**Mean nearest-neighbour distance and minimum direct gap for a set of crystals of space group C2/m**

Listed here are 14 crystals of space group C2/m together with their mean nearest-neighbour distance and minimum direct gap, each obtained from a PBEsol calculation in VASP.

| crystal | mean nearest-neighbour distance (Å) | minimum direct gap (eV) |
|---|---|---|
| CaCd2C3N6 | 1.5225 | 2.784 |
| Ga2Si2O7 | 1.6888 | 3.651 |
| ZrGeO4 | 1.8437 | 3.745 |
| Hf2SiGeO8 | 1.8695 | 1.585 |
| YCu3Au2O6 | 1.8711 | 0.761 |
| In2CoAg3O6 | 1.9967 | 0.569 |
| Zr3SnO8 | 2.0828 | 2.513 |
| Ga2In3N5 | 2.1428 | 0.921 |
| YSc3In2N6 | 2.2638 | 0.653 |
| KHgO | 2.3974 | 1.002 |
| ZrPtSn2S8 | 2.4568 | 0.694 |
| Mg3Zn2Se5 | 2.6618 | 0.531 |
| Pb5Te2Se3 | 3.0811 | 0.358 |
| CdPb4Te5 | 3.1242 | 0.849 |

Where the mean nearest-neighbour distance is larger, the minimum direct gap is mostly smaller. For KHgO (mean nearest-neighbour distance 2.3974 Å, minimum direct gap 1.002 eV) and In2CoAg3O6 (mean nearest-neighbour distance 1.9967 Å, minimum direct gap 0.569 eV), the tendency fails: the larger mean nearest-neighbour distance belongs to KHgO, yet its minimum direct gap is larger. A further case of this kind is CdPb4Te5 compared with YSc3In2N6. Although CdPb4Te5 has the larger mean nearest-neighbour distance of the two, at 3.1242 Å against 2.2638 Å, its minimum direct gap is larger, at 0.849 eV against 0.653 eV. The mean nearest-neighbour distance is largest for CdPb4Te5 and smallest for CaCd2C3N6, with values of 3.1242 Å and 1.5225 Å. A similar mean nearest-neighbour distance does not mean a similar minimum direct gap here: ZrGeO4 and YCu3Au2O6 have mean nearest-neighbour distances of 1.8437 Å and 1.8711 Å, but minimum direct gaps of 3.745 eV and 0.761 eV.